### Table of mean nearest-neighbour distance, surface energy and band gap for films with (11-20) faces

This entry collects mean nearest-neighbour distance, surface energy and band gap for 12 films with (11-20) faces. None of the values is measured: I calculated all of them in VASP with PBE.

| crystal | crystal structure | film | mean nearest-neighbour distance (Å) | surface energy (J/m²) | band gap (eV) |
|---|---|---|---|---|---|
| IrRu(11-20) | R-3m | 4.1 Å | 2.5387 | 2.82 | 0.0 |
| SiSnC2(11-20) | P3m1 | 5.0 Å | 1.9049 | 1.72 | 0.0 |
| AgW2(11-20) | CdI2 type | 6.9 Å | 2.6507 | 2.19 | 0.0 |
| Bi(11-20) | R-3m | 13.7 Å | 3.0576 | 0.38 | 0.0 |
| AlInCu2O4(11-20) | P-3m1 | 7.8 Å | 1.8937 | 0.67 | 0.3 |
| Al4GaAs4P(11-20) | R3m | 6.0 Å | 2.4339 | 0.75 | 0.4 |
| AlIn2As3(11-20) | P3m1 | 6.4 Å | 2.5654 | 0.52 | 0.5 |
| AlGaPN(11-20) | P3m1 | 8.9 Å | 1.9987 | 0.34 | 0.6 |
| CsLaNF(11-20) | R3m | 7.7 Å | 2.4621 | 0.46 | 0.7 |
| Al2AsP(11-20) | P3m1 | 6.0 Å | 2.3748 | 0.75 | 1.1 |
| CdTe(11-20) | wurtzite | 9.4 Å | 2.8110 | 0.17 | 1.6 |
| CdPbTeSe(11-20) | R3m | 8.7 Å | 2.7032 | 0.14 | 1.7 |

On the whole, the band gap is smaller where the surface energy is higher. The band gap of Al2AsP(11-20) is larger than that of Bi(11-20) (1.1 eV against 0.0 eV), even though Al2AsP(11-20) has the higher surface energy (0.75 J/m² against 0.38 J/m²). The surface energy ranges from 0.14 J/m² for CdPbTeSe(11-20) to 2.82 J/m² for IrRu(11-20).